**Volume per atom, longitudinal speed of sound and bulk modulus of crystals with the cubic perovskite structure that contain oxygen**

With PBE in VASP 6.6.1, the volume per atom, longitudinal speed of sound and bulk modulus were calculated for 10 crystals with the cubic perovskite structure that contain oxygen. The results are listed in the table.

| crystal | volume per atom (Å³) | longitudinal speed of sound (km/s) | bulk modulus (GPa) |
|---|---|---|---|
| HgReO3 | 12.43 | 5.145 | 215 |
| CaSiO3 | 9.40 | 10.049 | 215 |
| YCoO3 | 10.41 | 6.585 | 195 |
| MoPbO3 | 13.02 | 5.299 | 187 |
| SrMoO3 | 12.81 | 6.979 | 183 |
| SrTiO3 | 12.24 | 7.948 | 169 |
| SrHfO3 | 14.18 | 6.348 | 163 |
| BaIrO3 | 13.61 | 5.064 | 161 |
| SrZrO3 | 14.55 | 7.261 | 153 |
| LaTlO3 | 15.99 | 4.629 | 126 |

In most cases, a higher bulk modulus goes with a smaller volume per atom. Exceptions may occur. MoPbO3 is an exception. Its bulk modulus is higher than that of SrTiO3 (187 GPa against 169 GPa). Yet its volume per atom, 13.02 Å³, is larger than that of SrTiO3, 12.24 Å³. Consider SrTiO3 169 GPa, SrZrO3 153 GPa, SrHfO3 163 GPa. One element is replaced by the next one down its group. The bulk modulus does not change in one direction.

It is known that PBE usually gives slightly larger volumes than measured. The densities are thus slightly too low.